### Data brief on point defects in crystals that contain germanium: maximum shift of a host atom, defect formation energy and outward shift of the neighbours

The table holds calculated maximum shift of a host atom, defect formation energy and outward shift of the neighbours for 7 point defects in crystals that contain germanium. All runs used PBEsol in GPAW 26.7.0.

```json
[
  {"crystal": "Si3GeO8", "crystal structure": "Cmmm", "defect": "Si vacancy (site 1 of 2), cell of 23 atoms", "max. shift of a host atom (Å)": 0.16, "defect formation energy (eV)": 14.154, "mean outward shift of neighbours (Å)": 0.1},
  {"crystal": "GeTe", "crystal structure": "rock salt", "defect": "Te vacancy, cell of 31 atoms", "max. shift of a host atom (Å)": 0.04, "defect formation energy (eV)": 2.205, "mean outward shift of neighbours (Å)": 0.0},
  {"crystal": "GeSiC2", "crystal structure": "P3m1", "defect": "C-on-Si antisite (site 2 of 2), cell of 32 atoms", "max. shift of a host atom (Å)": 0.22, "defect formation energy (eV)": 4.277, "mean outward shift of neighbours (Å)": -0.2},
  {"crystal": "Si5Ge2", "crystal structure": "Cm", "defect": "Si vacancy (site 1 of 10), cell of 27 atoms", "max. shift of a host atom (Å)": 1.94, "defect formation energy (eV)": 2.965, "mean outward shift of neighbours (Å)": -0.6},
  {"crystal": "Si4Ge5Sn", "crystal structure": "Imm2", "defect": "Sn-on-Ge antisite (site 1 of 5), cell of 30 atoms", "max. shift of a host atom (Å)": 0.12, "defect formation energy (eV)": 0.296, "mean outward shift of neighbours (Å)": 0.1},
  {"crystal": "SiGe", "crystal structure": "Pmna", "defect": "Si-on-Ge antisite, −3% biaxial strain in the (001) plane, cell of 32 atoms", "max. shift of a host atom (Å)": 0.04, "defect formation energy (eV)": -0.100, "mean outward shift of neighbours (Å)": 0.0},
  {"crystal": "SrGe2", "crystal structure": "CdI2 type", "defect": "Sr vacancy, cell of 26 atoms", "max. shift of a host atom (Å)": 0.06, "defect formation energy (eV)": 1.181, "mean outward shift of neighbours (Å)": 0.0}
]
```

The Si vacancy in Si3GeO8 has the highest defect formation energy here (14.154 eV), while the Si-on-Ge antisite in SiGe has the lowest (-0.100 eV). On the whole, the maximum shift of a host atom follows the defect formation energy: a higher defect formation energy mostly comes with a larger maximum shift of a host atom. The Si vacancy in Si3GeO8 and the Si vacancy in Si5Ge2 do not fit the tendency. With 14.154 eV against 2.965 eV, the Si vacancy in Si3GeO8 has the higher defect formation energy, while its maximum shift of a host atom of 0.16 Å is smaller than the 1.94 Å of the Si vacancy in Si5Ge2.